## Crystals that contain rhenium: mean nearest-neighbour distance and elastic constant C12

The table lists mean nearest-neighbour distance and elastic constant C12 for 15 crystals that contain rhenium, calculated with PET-OMat-S in UPET 0.3.1.

```
crystal     structure  mean nearest-neighbour distance (Å)  C12 (GPa)
K2ReCl6         Fm-3m                               2.6385       8.61
ReW2O9         P4/mmm                               1.9135      27.58
ReO3        ReO3 type                               1.8953      55.03
ErAg4Re         F-43m                               2.8684      82.17
ReBC           P6_3mc                               1.9039      98.68
Al2Re        P6_3/mmc                               2.5476     101.74
LaZn2Re        P4/mmm                               2.6799     109.05
Cr3Re          P4/mmm                               2.5368     175.31
FeRe3Si4           R3                               2.3782     177.40
ReW3           P4/mmm                               2.7438     195.09
Ga2FePt4Re       R-3m                               2.6092     206.95
TaRe2          I4/mmm                               2.7409     213.44
TiRe2        P6_3/mmc                               2.6954     227.42
ReTcO6         P4/mmm                               1.8835     234.22
Re3P            I-42m                               2.4217     244.39
```

A relation between mean nearest-neighbour distance and elastic constant C12 cannot be made out from these values. Although K2ReCl6 and Ga2FePt4Re are close in mean nearest-neighbour distance, at 2.6385 Å and 2.6092 Å, they differ clearly in elastic constant C12, at 8.61 GPa and 206.95 GPa.